Crystals of space group P3m1: minimum optical phonon frequency, density of states near the Fermi level, Poisson's ratio and density

We ran PBEsol calculations in GPAW for 7 crystals of space group P3m1. The table shows the resulting minimum optical phonon frequency, density of states near the Fermi level, Poisson's ratio and density.

```
crystal,min. optical phonon at Γ (cm⁻¹),DOS within 0.2 eV of the Fermi level (states/eV per atom),Poisson's ratio,density (g/cm³)
MnFeNi,126,1.281,0.280,9.135
AlNiRu,121,0.938,0.307,8.182
AlNiRh,104,0.596,0.304,8.204
CdSiCS,80,0.424,0.277,4.972
VMo2SiC4,113,0.411,0.368,5.679
WMoSiC,169,0.352,0.252,10.746
TiMo2SiC4,113,0.241,0.372,5.423
```

Of all crystals in the table, WMoSiC has the highest minimum optical phonon frequency (169 cm⁻¹). CdSiCS has the lowest minimum optical phonon frequency (80 cm⁻¹). Crystals with a higher density tend to have a higher minimum optical phonon frequency as well. Not all crystals follow it. AlNiRh has a higher density than VMo2SiC4, 8.204 g/cm³ versus 5.679 g/cm³. Its minimum optical phonon frequency, however, is lower: 104 cm⁻¹ versus 113 cm⁻¹. Group the crystals by whether they contain molybdenum. The 3 that do have a mean minimum optical phonon frequency of 132 cm⁻¹. Those that do not have a mean of 108 cm⁻¹.